**Calculated change in volume per atom and distance to the site's neighbours of point defects in crystals that contain tin**

For 13 point defects in crystals that contain tin, the change in volume per atom and distance to the site's neighbours were calculated with PBE in VASP. The values are collected in the following table.

| crystal | crystal structure | defect | change in volume (%) | mean distance to neighbours (Å) |
|---|---|---|---|---|
| GeSnO4 | Cmmm | Cr-doped, cell of 24 atoms | 0.0 | 1.9455 |
| HfSnO4 | Cmmm | W-doped, +1.6% biaxial strain in the (100) plane, cell of 24 atoms | 0.6 | 2.0041 |
| Cd4SiSnO8 | F-43m | 12.5% Al | -3.2 | 2.0107 |
| Ba2TiSnO6 | Fm-3m | Ga-doped, cell of 40 atoms | -0.9 | 2.0816 |
| Si4SnC5 | I-4m2 | 20% B | 3.4 | 2.1474 |
| SnO2 | rutile | 6.25% F, +3% biaxial strain in the (001) plane | 1.7 | 2.2732 |
| Ni2AgSn | R-3m | 25% Cu, +1.6% biaxial strain in the (111) plane | -1.1 | 2.5834 |
| Cu4SnAs10 | R3m | Hg-doped, cell of 30 atoms | 4.6 | 2.6049 |
| Si6GeSn5 | P3m1 | Mg-doped, cell of 36 atoms | -0.1 | 2.6398 |
| NbSnS2 | P6_3/mmc | Al-doped, cell of 32 atoms | -1.3 | 2.7008 |
| Ni2AuSn | P4/mmm | In-doped, cell of 32 atoms | -0.1 | 2.7981 |
| Sn4Se3S5 | Cm | 25% Bi | 3.9 | 2.8145 |
| MgCu4Sn | F-43m | Li-doped, cell of 24 atoms | -0.7 | 2.9509 |

No clear trend connects the distance to the site's neighbours with the change in volume per atom among these crystals. The mean distance to the site's neighbours is 2.0630 Å among the 5 crystals that contain oxygen and 2.6550 Å among the others.